Young's modulus, bulk modulus and volume per atom for crystals that contain nickel

We calculated the Young's modulus, bulk modulus and volume per atom of 8 crystals that contain nickel with MACE-MPA-0, using MACE, and the results are listed below.

| crystal | Young's modulus (GPa) | bulk modulus (GPa) | volume per atom (Å³) |
|---|---|---|---|
| Mn4CoNiCu2Sb4 (I-42m) | 107.77 | 82.38 | 17.90 |
| Mg2Co3Ni3C2 (P4mm) | 188.75 | 159.62 | 10.88 |
| MnFeNiPt (Pmm2) | 203.73 | 173.46 | 13.19 |
| NbMnNiIr (Pmm2) | 214.58 | 188.59 | 14.30 |
| TaNiSi (half-Heusler) | 219.77 | 233.22 | 14.91 |
| HfCoNiSi2 (Cmme) | 220.46 | 171.59 | 13.57 |
| Ni4Pt (C2/m) | 232.90 | 216.48 | 12.01 |
| Co4Ni3Cu (P-4m2) | 267.05 | 202.77 | 11.10 |

If you compare pairs of crystals, the one with the higher Young's modulus mostly also has the higher bulk modulus. Compare HfCoNiSi2 with NbMnNiIr: HfCoNiSi2 has a higher Young's modulus (220.46 GPa versus 214.58 GPa), and still its bulk modulus of 171.59 GPa is lower than the 188.59 GPa of NbMnNiIr.